## Mean nearest-neighbour distance, surface energy and ionisation energy of films with (010) faces

Below are the mean nearest-neighbour distance, surface energy and ionisation energy for 6 films with (010) faces, calculated with PW91 as implemented in SIESTA.

| crystal | crystal structure | film | mean nearest-neighbour distance (Å) | surface energy (J/m²) | ionisation energy (eV) |
|---|---|---|---|---|---|
| YTaO4(010) | P2/c | 16.3 Å | 1.976 | 0.68 | 7.4 |
| GaIn2Sb3(010) | Imm2 | 20.7 Å | 2.772 | 0.42 | 4.3 |
| CuSbS2(010) | Pnma | 9.6 Å | 2.335 | 0.33 | 5.0 |
| BaSbBr(010) | Fdd2 | 10.2 Å | 3.056 | 0.28 | 3.5 |
| Au2O3(010) | Fdd2 | 9.7 Å | 2.012 | 1.24 | 6.5 |
| TaInO4(010) | P2/c | 5.8 Å | 1.951 | 0.74 | 7.2 |

The ionisation energy is highest for YTaO4(010), at 7.4 eV, and lowest for BaSbBr(010), at 3.5 eV. The mean nearest-neighbour distance and the ionisation energy broadly run against each other here: where the first is larger, the second is usually lower. This does not hold for YTaO4(010) and TaInO4(010): the mean nearest-neighbour distance of YTaO4(010) is larger (1.976 Å compared with 1.951 Å), but its ionisation energy is higher, 7.4 eV against 7.2 eV.